## Degree of spin polarisation near the Fermi level and maximum atomic spin moment in crystals of two elements

Here we look at 7 crystals of two elements. The table shows their degree of spin polarisation near the Fermi level and maximum atomic spin moment. We calculated these values with WC, using FLEUR MaX-R8.1. Keep in mind how the structures were prepared. They were relaxed earlier with PBEsol. The column with the mean atomic mass needs no calculation. You can get it from the formula alone.

| crystal | structure | degree of spin polarisation (%) | max. spin moment of an atom (μB) | mean atomic mass (u) |
|---|---|---|---|---|
| VO2 | P4_2/mnm | 82.6 | 0.882 | 28 |
| ZnCo | CsCl type | 78.6 | 0.644 | 62 |
| MnFe | CsCl type | 53.9 | 1.623 | 55 |
| CoAg | P3m1 | 47.3 | 1.728 | 83 |
| GaFe3 | Fm-3m | 35.8 | 2.383 | 59 |
| VGa3 | Pm-3n | 30.5 | 1.774 | 65 |
| MnBi | NiAs type | 3.6 | 3.418 | 132 |

Let us start with the degree of spin polarisation near the Fermi level. VO2 has the highest degree of spin polarisation near the Fermi level in the table, at 82.6 %. MnBi has the lowest, at 3.6 %. There is a tendency in the table. Crystals with a higher degree of spin polarisation near the Fermi level generally show a smaller maximum atomic spin moment. It holds for most crystals, but not necessarily for all. Not every crystal follows this trend. Compare VO2 with ZnCo. VO2 has the higher degree of spin polarisation near the Fermi level of the two, 82.6 % against 78.6 %. Yet its maximum atomic spin moment is larger, 0.882 μB against 0.644 μB.